Calculations with r2SCAN, run in the unnamed plane-wave code, supply the formation energy, volume per atom and effective electron mass of the 12 crystals of space group Cm in the table. We derive the mean atomic mass from the formula rather than from the calculations.

| crystal | formation energy (eV/atom) | volume per atom (Å³) | mean atomic mass (u) | electron mass (mₑ) |
|---|---|---|---|---|
| Mg2Cd2Te3S | −0.9084 | 31.424 | 86.0 | 0.178 |
| Zn3In3As2PTe3 | −0.4666 | 28.083 | 92.0 | 0.061 |
| MgZn2Te2Se | −0.7982 | 28.056 | 81.5 | 0.166 |
| Zn3In3AsP2Te3 | −0.4649 | 27.581 | 88.4 | 0.073 |
| Sn4Se5S3 | −0.4508 | 25.900 | 80.5 | 0.355 |
| Ba2CuAgO3 | −1.7395 | 21.927 | 70.6 | 0.836 |
| CuAg2SeC3S2N3 | 0.2040 | 21.498 | 41.7 | 0.542 |
| Gd3GaO6 | −3.1351 | 15.018 | 63.7 | 0.433 |
| ZnCd3Hg2O6 | −0.9989 | 14.305 | 75.0 | 0.200 |
| LaScTa2O8 | −3.4134 | 13.395 | 56.1 | 1.506 |
| ScInO3 | −2.7610 | 12.597 | 41.6 | 0.349 |
| AlGa3O6 | −2.3885 | 10.263 | 33.2 | 0.300 |

Of all entries, LaScTa2O8 shows the largest effective electron mass (1.506 mₑ), while Zn3In3As2PTe3 shows the smallest (0.061 mₑ). As a rule, the crystals with the larger effective electron mass show the lower mean atomic mass.

Ba2CuAgO3 and AlGa3O6 run against this trend: Ba2CuAgO3 has the larger effective electron mass (0.836 mₑ against 0.300 mₑ), yet its mean atomic mass is higher, 70.6 u against 33.2 u. With almost equal effective electron mass (0.355 mₑ for Sn4Se5S3, 0.349 mₑ for ScInO3), the two crystals still reach quite different values of mean atomic mass, 80.5 u and 41.6 u. A mean effective electron mass of 0.119 mₑ characterizes the 4 crystals that contain tellurium, while the remaining crystals average 0.565 mₑ.